Calculated values of change in volume per atom and distance to the site's neighbours for point defects in crystals that contain magnesium

The change in volume per atom and distance to the site's neighbours shown in the table for 12 point defects in crystals that contain magnesium are not measured but computed, using SevenNet-0+D3(BJ) as implemented in SevenNet 0.13.0.

```
crystal	crystal structure	defect	change in volume (%)	mean distance to neighbours (Å)
MgO2	Pa-3	6.25% Cl	3.5	1.7667
MgZn2Cd2O5	R3m	Ga-doped, cell of 30 atoms	-1.3	1.8842
MgZn2CdO4	R3m	6.25% N, +0.75% biaxial strain in the (0001) plane	-0.2	1.9830
MgZn4O5	R3m	6.67% N	0.5	2.0026
MgZnO2	P-4m2	Au-doped, +2% biaxial strain in the (001) plane, cell of 32 atoms	1.7	2.2497
MgO	rock salt	Au-doped, cell of 32 atoms	3.7	2.2829
Mg5ZnO6	Cmmm	Au-doped, cell of 48 atoms	2.4	2.3102
Mg2OsH6	Fm-3m	Na-doped, cell of 36 atoms	1.3	2.3441
Mg2Zn4Te3S3	P3m1	P-doped, cell of 36 atoms	0.2	2.4218
MgTe	wurtzite	Si-doped, cell of 36 atoms	-0.5	2.5906
Mg2Ge	antifluorite	Ga-doped, cell of 48 atoms	-0.3	2.6871
MgCd5TeSe5	Cm	Sb-doped, cell of 36 atoms	0.9	2.7901
```

For this set of crystals, the change in volume per atom and the distance to the site's neighbours vary largely independently of one another. The two ends of the table in change in volume per atom are Au-doped MgO, with 3.7 %, and Ga-doped MgZn2Cd2O5, with −1.3 %, the former having the largest change in volume per atom and the latter the smallest change in volume per atom.